## Point defects in crystals that contain cobalt: change in volume per atom and maximum atomic spin moment

The change in volume per atom and maximum atomic spin moment of 14 point defects in crystals that contain cobalt were calculated with r2SCAN in the unnamed code, and the results are collected in the following table.

| crystal | crystal structure | defect | change in volume (%) | max. spin moment of an atom (μB) |
|---|---|---|---|---|
| Co | fcc | 6.25% Hf | 5.21 | 2.026 |
| CoSi | CsCl type | 12.5% Zn | 2.85 | 0.798 |
| FeCo2Si | Heusler | Pt-doped, cell of 32 atoms | 2.30 | 3.164 |
| TiAlCo2 | Heusler | Sn-doped, cell of 32 atoms | 1.83 | 0.987 |
| Al3FeCo4 | Im-3m | Pt-doped, cell of 32 atoms | 1.53 | 2.865 |
| Al3Co | P4/mmm | Mn-doped, cell of 32 atoms | 1.11 | 2.845 |
| TaAlCo2 | Heusler | Hg-doped, cell of 32 atoms | 1.06 | 1.138 |
| Mn3Co3Pt2 | P4mm | 25% Au | 0.96 | 3.884 |
| Sc5Co4Ni | P4/mmm | Fe-doped, cell of 40 atoms | 0.40 | 2.152 |
| CoSi2 | fluorite | Fe-doped, cell of 48 atoms | 0.23 | 2.734 |
| Al2CoAg | P4/mmm | Zn-doped, cell of 32 atoms | −0.17 | 0.764 |
| CoSO4 | Cmcm | N-doped, cell of 36 atoms | −0.50 | 2.675 |
| ZrCoF6 | Fm-3m | Sc-doped, cell of 32 atoms | −2.00 | 2.812 |
| MnCo2Sn | Heusler | 25% Ga | −3.11 | 3.561 |

Neither a rising nor a falling trend of the change in volume per atom with the maximum atomic spin moment can be identified in these data. For Pt-doped Al3FeCo4 and Sc-doped ZrCoF6, the maximum atomic spin moment is almost the same (2.865 μB versus 2.812 μB), whereas the change in volume per atom differs clearly (1.53 % versus −2.00 %). With 5.21 %, Co with 6.25% Hf has the largest change in volume per atom of all entries, whereas the change in volume per atom of MnCo2Sn with 25% Ga, −3.11 %, is the smallest.